# Crystals of space group I-42m: mean nearest-neighbour distance and band gap

This entry recorded the mean nearest-neighbour distance and band gap of 9 crystals of space group I-42m. All values were calculated at the LDA level with SIESTA.

```json
[
  {"crystal": "Hf3TiO8", "mean nearest-neighbour distance (Å)": 1.96, "band gap (eV)": 3.35},
  {"crystal": "CaZr2PbO6", "mean nearest-neighbour distance (Å)": 2.16, "band gap (eV)": 3.27},
  {"crystal": "CaZn3O4", "mean nearest-neighbour distance (Å)": 1.98, "band gap (eV)": 1.74},
  {"crystal": "TiAg4Se4", "mean nearest-neighbour distance (Å)": 2.50, "band gap (eV)": 1.08},
  {"crystal": "Zn2GaAgTe4", "mean nearest-neighbour distance (Å)": 2.62, "band gap (eV)": 0.84},
  {"crystal": "TaW14Mo", "mean nearest-neighbour distance (Å)": 2.57, "band gap (eV)": 0.00},
  {"crystal": "In4GeSb2Te", "mean nearest-neighbour distance (Å)": 2.69, "band gap (eV)": 0.00},
  {"crystal": "Au2HgSiTe4", "mean nearest-neighbour distance (Å)": 2.62, "band gap (eV)": 0.00},
  {"crystal": "In2Ag7Au5Sn2", "mean nearest-neighbour distance (Å)": 2.90, "band gap (eV)": 0.00}
]
```

A mean band gap of 2.79 eV was found for the 3 crystals that contain oxygen, compared with 0.32 eV for the remainder. The crystals with the larger band gap generally had the smaller mean nearest-neighbour distance. Not every crystal followed this tendency. Zn2GaAgTe4, with a band gap of 0.84 eV, had a larger band gap than TaW14Mo (0.00 eV), yet its mean nearest-neighbour distance of 2.62 Å was larger than the 2.57 Å of TaW14Mo.

The calculations did not settle whether each of these crystals can be made. Some of them exist only on paper.